# Point defects in crystals that contain strontium: change in volume per atom, distance to the site's neighbours and gap between filled and empty levels

For 15 point defects in crystals that contain strontium, the change in volume per atom, distance to the site's neighbours and gap between filled and empty levels were calculated with PBE using VASP, and the results are collected in the table below.

\begin{tabular}{lrrrrr}
\hline
crystal & crystal structure & defect & change in volume (\%) & mean distance to neighbours (Å) & gap between filled and empty levels (eV) \\
\hline
Sr3AlAs3 & Cmce & Si-doped, cell of 28 atoms & -0.510 & 2.4578 & 0.000 \\
SrLi4S2Br2 & P4/mmm & Ag-doped, cell of 36 atoms & 0.972 & 2.3713 & 2.652 \\
Sr4Se3S & R-3m & Bi-doped, cell of 32 atoms & 2.757 & 3.2517 & 0.000 \\
Sr3SbN & Pm-3m & As-doped, cell of 35 atoms & -0.744 & 3.6493 & 0.290 \\
Sr2CaO3 & P-3m1 & 16.7\% N, −2.4\% biaxial strain in the (0001) plane & 1.784 & 2.5938 & 0.000 \\
Ba2SrO3 & P-3m1 & 12.5\% La & -2.240 & 2.5226 & 0.000 \\
K5Sr2Sb3 & I4/mmm & Rb-doped, cell of 30 atoms & 0.360 & 3.8779 & 0.447 \\
SrSnO3 & cubic perovskite & Hf-doped, cell of 40 atoms & 0.212 & 2.0615 & 1.698 \\
Sr2HfTiO6 & I4/m & Pb-doped, cell of 30 atoms & 0.326 & 2.8729 & 2.609 \\
BaSr2P2O8 & R-3m & Pb-doped, cell of 26 atoms & 0.947 & 2.7936 & 4.041 \\
SrSnN2 & P4/nmm & Bi-doped, cell of 32 atoms & 1.960 & 2.2825 & 0.000 \\
SrTi2PbO6 & I4mm & Hf-doped, cell of 30 atoms & 1.258 & 2.0396 & 1.993 \\
K5Sr2As3 & I4/mmm & Sn-doped, cell of 30 atoms & 3.227 & 3.8232 & 0.000 \\
SrHgPBr & Pmm2 & Sb-doped, cell of 32 atoms & 1.232 & 2.7275 & 0.652 \\
SrCa2MgPb2 & Pmn2\_1 & 25\% Ga & -3.460 & 3.1197 & 0.000 \\
\hline
\end{tabular}

The 6 crystals that contain oxygen have a mean gap between filled and empty levels of 1.724 eV, against 0.449 eV for the remaining crystals. Within this table, the distance to the site's neighbours and the gap between filled and empty levels show no clear relation to each other.